Calculated values of density, formation energy and elastic constant C33, crystals that contain nickel

This table collects calculated density, formation energy and elastic constant C33 for 15 crystals that contain nickel. The calculations used PET-OMat-S and were carried out in UPET.

```
crystal,structure,density (g/cm³),formation energy (eV/atom),C33 (GPa)
Co3Ni3Cu2,P-4m2,9.0,0.10,241.12
CrNiTe2,R3m,5.8,0.06,67.82
Ni5B,I4/mmm,8.1,0.06,233.66
NiIr3,P4/mmm,19.4,0.02,403.03
MnNi9Pt2,P4/mmm,11.4,-0.08,260.74
FeNi6Sb,P4/mmm,9.2,-0.09,231.86
MnFeNi4Pd2,P-4m2,9.3,-0.10,231.03
CoNi2Pt3,P4/mmm,15.8,-0.10,253.15
Al2NiAu,P3m1,8.5,-0.17,221.59
Mg2ZnNiSn2,R3m,5.5,-0.21,96.69
AlFeNi3Pd3,P-4m2,9.2,-0.27,204.81
NbGaNi2,P4/mmm,8.7,-0.30,219.92
NiPdRuSi6,P3m1,5.4,-0.30,158.06
Li4NiHg2Sn,R3m,7.5,-0.32,80.62
Co2Ni3Si10,I4/mmm,4.9,-0.41,191.63
```

The largest and smallest values of elastic constant C33 are found for NiIr3 (403.03 GPa) and CrNiTe2 (67.82 GPa) respectively. The elastic constant C33 mostly increases along with the density, with some exceptions.

Compare AlFeNi3Pd3 and Ni5B: the density is 9.2 g/cm³ for AlFeNi3Pd3 and 8.1 g/cm³ for Ni5B, so AlFeNi3Pd3 has the higher density. Its elastic constant C33 is nevertheless lower, at 204.81 GPa against 233.66 GPa. Likewise, CrNiTe2 has a higher density than Co2Ni3Si10 (5.8 g/cm³ and 4.9 g/cm³), while its elastic constant C33 of 67.82 GPa is lower than the 191.63 GPa found for Co2Ni3Si10.

The calculations say nothing about whether all of these crystals can be made, and some of them exist only on paper.